The table below lists the volumes per atom of 13 crystals that contain molybdenum, as calculated with MACE-MPA-0 in MACE. The mean atomic mass is given by the composition and is therefore independent of the calculations reported here.

```
crystal             volume per atom (Å³)  mean atomic mass (u)
Hf2WMo3N6 (P3m1)                  10.724                 76.06
MoN (P6_3/mmc)                     9.935                 54.98
Nb5MoN6 (P-6m2)                   10.757                 53.71
Ta2MoSi6 (C222)                   14.138                 69.60
Ba2TiMoO6 (Fm-3m)                 13.713                 51.45
Ti2MoSnS8 (C2/m)                  20.885                 47.24
W2Mo5 (C2/m)                      15.780                121.06
RuMoCN (P-6m2)                    10.004                 55.76
LaMoGe3 (P6_3/mmc)                20.062                 90.55
Ni2MoSi3 (R3m)                    13.886                 49.60
TiMoGe4 (P2/c)                    15.774                 72.39
NbMo (I4_1/amd)                   16.772                 94.43
NbMo2CN2 (P3m1)                   10.479                 54.14
```

No clear relation between volume per atom and mean atomic mass is apparent in this table.